# Crystals of space group C2/m that contain oxygen compared by lattice parameter a and electronic permittivity

Here we give calculated lattice parameter a and electronic permittivity for 8 crystals of space group C2/m that contain oxygen. All values come from PBEsol runs in the unnamed code.

```
crystal      a (Å)  electronic relative permittivity
ScAlGa2O6   9.0577                              4.47
Lu2ScAlO6   9.2492                              4.53
ScAlIn2O6   9.2666                              4.96
Y2ScAlO6    9.3025                              4.55
La2ScAlO6   9.5265                              4.99
ThTi2O6     9.8522                              5.54
ThZr2O6    10.6620                              4.53
Pb2SO5     13.7615                              4.13
```

Of all entries, ThTi2O6 has the highest electronic permittivity, at 5.54, and Pb2SO5 the lowest, at 4.13. Within this set, lattice parameter a and electronic permittivity appear unrelated.